### Table of formation energy, band gap, mean nearest-neighbour distance and density for crystals that contain sulfur

CP2K calculations with PBE+D4 gave the formation energy, band gap, mean nearest-neighbour distance and density of the 9 crystals that contain sulfur tabulated below.

\begin{tabular}{lrrrrr}
\hline
crystal & structure & formation energy (eV/atom) & band gap (eV) & mean nearest-neighbour distance (Å) & density (g/cm³) \\
\hline
Li3PS4 & I-42m & -1.0255 & 2.77 & 2.1950 & 2.0 \\
Na3SbS4 & I-43m & -0.8192 & 1.69 & 2.5920 & 2.9 \\
Zn2CdSe2S & I-4m2 & -0.7133 & 1.05 & 2.4447 & 5.1 \\
Ga2SeS & P-6m2 & -0.6663 & 1.04 & 2.4038 & 4.6 \\
Zn2Cd4Te4SeS & C2 & -0.5392 & 0.55 & 2.6229 & 5.6 \\
Zn2HgSe2S & I-4m2 & -0.5655 & 0.39 & 2.4499 & 6.1 \\
In2SeS & P-6m2 & -0.5627 & 0.37 & 2.6037 & 5.1 \\
Cd10Te8SeS & Pm & -0.4039 & 0.34 & 2.7536 & 5.6 \\
CdHgTeS & Pmm2 & -0.3198 & 0.00 & 2.6443 & 6.5 \\
\hline
\end{tabular}

Crystals with a larger mean nearest-neighbour distance mostly have a higher formation energy. Na3SbS4 is an exception: its mean nearest-neighbour distance is larger than that of Ga2SeS (2.5920 Å against 2.4038 Å), yet its formation energy is lower (-0.8192 eV/atom against -0.6663 eV/atom). The largest mean nearest-neighbour distance belongs to Cd10Te8SeS (2.7536 Å), the smallest mean nearest-neighbour distance to Li3PS4 (2.1950 Å).